**A comparison of density, volume per atom and formation energy in crystals of space group P321**

Listed below are the density, volume per atom and formation energy of 19 crystals of space group P321, as obtained from calculations at the MACE-MPA-0 level with MACE 0.3.16.

\begin{tabular}{lrrr}
\hline
crystal & density (g/cm³) & volume per atom (Å³) & formation energy (eV/atom) \\
\hline
Co3Ni3N2 & 8.36 & 9.454 & 0.019 \\
Ta5V5N12 & 9.77 & 10.252 & -1.060 \\
Ta5W5N12 & 13.95 & 10.778 & -0.738 \\
NbMoN2 & 8.09 & 11.131 & -0.590 \\
Ta5Nb5N12 & 10.29 & 11.280 & -1.147 \\
TaNbN2 & 11.05 & 11.345 & -1.003 \\
SiCO4 & 2.46 & 11.726 & -1.788 \\
ZrTiO2 & 6.02 & 11.789 & -2.463 \\
CaCO3 & 2.62 & 12.698 & -2.452 \\
Ba3Zn3As2TeO14 & 5.10 & 15.701 & -2.022 \\
Si3GeO8 & 2.35 & 16.750 & -2.670 \\
Ta5NbFe2S12 & 7.35 & 16.866 & -1.007 \\
SiGeO4 & 2.63 & 17.359 & -2.370 \\
Ta5NbV2S12 & 7.04 & 17.496 & -1.137 \\
Zr3Hf3O2 & 9.86 & 17.711 & -1.442 \\
Si2GeSnO8 & 2.76 & 18.799 & -2.286 \\
TiSiO4 & 2.03 & 19.105 & -3.048 \\
TiGeO4 & 2.53 & 20.174 & -2.465 \\
HfGeO4 & 3.85 & 22.647 & -2.576 \\
\hline
\end{tabular}

Among the crystals in the table, Co3Ni3N2 has the highest formation energy, at 0.019 eV/atom, and TiSiO4 has the lowest formation energy, at -3.048 eV/atom. For most pairs of crystals in the table, the one with the higher formation energy also has the higher density. One departure from the trend concerns SiCO4 and ZrTiO2. With -1.788 eV/atom against -2.463 eV/atom, SiCO4 has the higher formation energy, but its density (2.46 g/cm³) is lower than that of ZrTiO2 (6.02 g/cm³). NbMoN2 and Ta5Nb5N12 likewise do not follow the tendency. NbMoN2 shows the higher formation energy, -0.590 eV/atom compared with -1.147 eV/atom for Ta5Nb5N12, but its density, 8.09 g/cm³, is lower than the 10.29 g/cm³ of Ta5Nb5N12. The 11 crystals that contain oxygen have a mean formation energy of -2.326 eV/atom, compared with -0.833 eV/atom for the remaining ones.